Table of minimum optical phonon frequency, elastic constant C12, Young's modulus and volume per atom for crystals of space group P-3m1 that contain oxygen

The minimum optical phonon frequency, elastic constant C12, Young's modulus and volume per atom of 13 crystals of space group P-3m1 that contain oxygen were calculated with SevenNet-l3i5, using SevenNet, and are collected in the table.

| crystal | min. optical phonon at Γ (cm⁻¹) | C12 (GPa) | Young's modulus (GPa) | volume per atom (Å³) |
|---|---|---|---|---|
| Ba2SrO3 | 55 | 46.5 | 100.35 | 20.55 |
| BaSr2O3 | 65 | 46.7 | 116.20 | 19.05 |
| ZrTi2Pb3O9 | -132 | 73.1 | 171.21 | 13.50 |
| Ba3ZrSn2O9 | 92 | 85.5 | 221.51 | 14.89 |
| GaInCu2O4 | 47 | 89.3 | 117.95 | 12.74 |
| BaSr2Hf3O9 | -97 | 95.0 | 238.77 | 14.41 |
| Cu2SiSnO4 | 51 | 98.7 | 85.42 | 12.45 |
| Na3Ta2NbO9 | -108 | 108.1 | 254.51 | 12.72 |
| YIn2BiO6 | 42 | 115.2 | 129.79 | 15.17 |
| LaYAl2O6 | 99 | 124.6 | 144.54 | 12.89 |
| MgCu2SiO4 | 60 | 127.2 | 110.86 | 10.87 |
| ScGa2InO6 | 93 | 134.8 | 195.15 | 11.64 |
| Al2GaInO6 | 95 | 165.1 | 224.55 | 10.57 |

The elastic constant C12 tends to fall as the volume per atom rises. The tendency does not hold for YIn2BiO6 and GaInCu2O4. Although YIn2BiO6 has the larger volume per atom of the two (15.17 Å³, 12.74 Å³), its elastic constant C12 of 115.2 GPa is higher than the 89.3 GPa of GaInCu2O4. Of all the entries, Al2GaInO6 has the highest elastic constant C12, at 165.1 GPa. The lowest is that of Ba2SrO3, at 46.5 GPa. For the 3 crystals that contain strontium, the mean elastic constant C12 is 62.7 GPa. The remaining crystals give 112.2 GPa. Where a phonon frequency is listed as negative, the frequency is in fact imaginary. It follows that the structure cannot be stable in this form.